## Results for crystals of four elements: densities of states near the Fermi level

For 12 crystals of four elements, the densities of states near the Fermi level were computed at the LDA level in GPAW and are listed here. We did not relax the structures again. They had been relaxed earlier with PBE+D3(BJ). We did not compute the mean atomic mass. It was obtained from the chemical formula.

| crystal | DOS within 0.2 eV of the Fermi level (states/eV per atom) | mean atomic mass (u) |
|---|---|---|
| ReMoSe2S2 (P-6m2) | 0.38 | 84.04 |
| ZrTaTeS3 (P3m1) | 0.78 | 82.66 |
| TaMoSe2S2 (P3m1) | 0.44 | 83.16 |
| TaPbPCl (P3m1) | 0.35 | 113.64 |
| HfPdTe2Se2 (Pm) | 0.34 | 116.34 |
| ZrHfAs2Br2 (P2/m) | 0.31 | 96.56 |
| TaBi2SbF2 (P-6m2) | 0.38 | 126.44 |
| YNbTe2Se2 (P-6m2) | 0.97 | 99.16 |
| NbMoSe3S (P3m1) | 0.49 | 76.30 |
| TaGaSe2S2 (P2/m) | 0.22 | 78.79 |
| TiMoTe2Se2 (P-6m2) | 0.52 | 92.83 |
| HfPd2Te4Se2 (P3m1) | 0.48 | 117.74 |

The density of states near the Fermi level was highest for YNbTe2Se2 (0.97 states/eV per atom) and lowest for TaGaSe2S2 (0.22 states/eV per atom). Sorting the crystals by mean atomic mass did not bring the density of states near the Fermi level into any clear order. The 5 crystals that contain tellurium had a mean density of states near the Fermi level of 0.62 states/eV per atom, the others one of 0.37 states/eV per atom.